**Computed data for crystals of four elements: band gap and maximum atomic spin moment**

We calculated the band gap and maximum atomic spin moment of 14 crystals of four elements with HSE06 in VASP. The table collects the results. Prior to these calculations, the structures were relaxed with PBEsol. Mean atomic masses are taken from the formulas, not from the calculations.

| crystal | structure | band gap (eV) | max. spin moment of an atom (μB) | mean atomic mass (u) |
|---|---|---|---|---|
| Gd4BiSbO4 | P4/mmm | 0.00 | 6.85 | 102 |
| Zn2CuAs2O8 | P-1 | 3.83 | 0.74 | 36 |
| Sr2NbRuO6 | P4/mcc | 0.00 | 0.00 | 47 |
| MnCd2Te2Se | Imm2 | 1.44 | 4.47 | 102 |
| GdYPt2Bi2 | R3m | 0.00 | 6.91 | 176 |
| Sr2RuSnO6 | P4/mbm | 0.00 | 1.47 | 49 |
| BaSrRu2O6 | Fm-3m | 0.00 | 1.54 | 52 |
| MgTi2NiO6 | R3 | 4.39 | 1.70 | 27 |
| NaLa2FeO6 | R-3 | 2.55 | 2.81 | 45 |
| SrEuAsI | R3m | 1.03 | 6.72 | 110 |
| BaRu2PbO6 | P4_2/mcm | 0.00 | 1.36 | 64 |
| FeCu2SnS4 | Fmm2 | 1.22 | 3.41 | 54 |
| NbVIr2O8 | Pmmm | 0.00 | 1.18 | 55 |
| Hf2TiCrN4 | Pmm2 | 0.00 | 3.00 | 64 |

Among these crystals, GdYPt2Bi2 has the largest maximum atomic spin moment, at 6.91 μB, and Sr2NbRuO6 the smallest maximum atomic spin moment, at 0.00 μB. A higher mean atomic mass mostly goes with a larger maximum atomic spin moment. NbVIr2O8 runs against this tendency: its mean atomic mass is higher than that of NaLa2FeO6 (55 u vs. 45 u), but its maximum atomic spin moment is smaller (1.18 μB vs. 2.81 μB). The 9 crystals that contain oxygen have a mean maximum atomic spin moment of 1.96 μB, the others one of 4.90 μB.